## Density of states near the Fermi level, mean nearest-neighbour distance and work function of sheets that contain tin

The table lists the density of states near the Fermi level, mean nearest-neighbour distance and work function of 6 sheets that contain tin, all calculated with LDA in CP2K.

```
crystal            form  DOS within 0.2 eV of the Fermi level (states/eV per atom)  mean nearest-neighbour distance (Å)  work function (eV)
GeSn2Te6   single layer                                                        0.6                                 2.85               5.252
ZrTiSnTe6  single layer                                                        0.4                                 2.80               5.283
MoSnSe4    single layer                                                        0.6                                 2.54               5.303
TiSnSe2S2  single layer                                                        0.2                                 2.49               5.994
TiSnS4     single layer                                                        0.2                                 2.44               6.389
ZrSnS4         3 layers                                                        0.1                                 2.53               6.458
```

On the whole, the mean nearest-neighbour distance falls as the work function rises: where the work function is larger, the mean nearest-neighbour distance is mostly smaller. Compare ZrSnS4 with TiSnSe2S2: the work function of ZrSnS4, 6.458 eV, exceeds that of TiSnSe2S2, 5.994 eV, yet the mean nearest-neighbour distance of ZrSnS4, 2.53 Å, is larger than the 2.49 Å of TiSnSe2S2. The mean nearest-neighbour distance ranges from 2.44 Å for TiSnS4 to 2.85 Å for GeSn2Te6.